Calculated formation energy and minimum optical phonon frequency of crystals that contain zirconium

The following table reports calculated formation energy and minimum optical phonon frequency for 11 crystals that contain zirconium. The calculations were made with MACE-MPA-0, and MACE was used throughout.

| crystal | structure | formation energy (eV/atom) | min. optical phonon at Γ (cm⁻¹) |
|---|---|---|---|
| ZrSiGe2S8 | Immm | -0.38 | -217.67 |
| ZrNb2V2N5 | Imm2 | -1.10 | -146.63 |
| ZrSn2Pb3O9 | P4/mmm | -1.85 | -120.99 |
| SrZr2PbO6 | I4mm | -2.97 | -105.74 |
| ZrHfMo2N4 | P4/mmm | -1.00 | -80.31 |
| Zr3NbO8 | P-4m2 | -3.23 | -65.91 |
| ZrO2 | P4_2/nmc | -3.49 | -35.79 |
| ZrSi5N8 | Pm | -1.05 | 40.10 |
| Zr4AlC3 | P6_3/mmc | -0.80 | 48.88 |
| Zr5C2O3 | R-3m | -1.87 | 64.76 |
| Zr2VCN2 | Imm2 | -1.21 | 94.11 |

- The values of formation energy lie between -3.49 eV/atom, found for ZrO2, and -0.38 eV/atom, found for ZrSiGe2S8.
- For the crystals listed, knowledge of the minimum optical phonon frequency gives little indication of the formation energy.
- The 5 crystals that contain oxygen have a mean formation energy of -2.68 eV/atom, while the remaining crystals have a mean of -0.92 eV/atom.

Negative values in the phonon table are to be read as imaginary frequencies, and their presence shows that the structure, in this form, is not stable.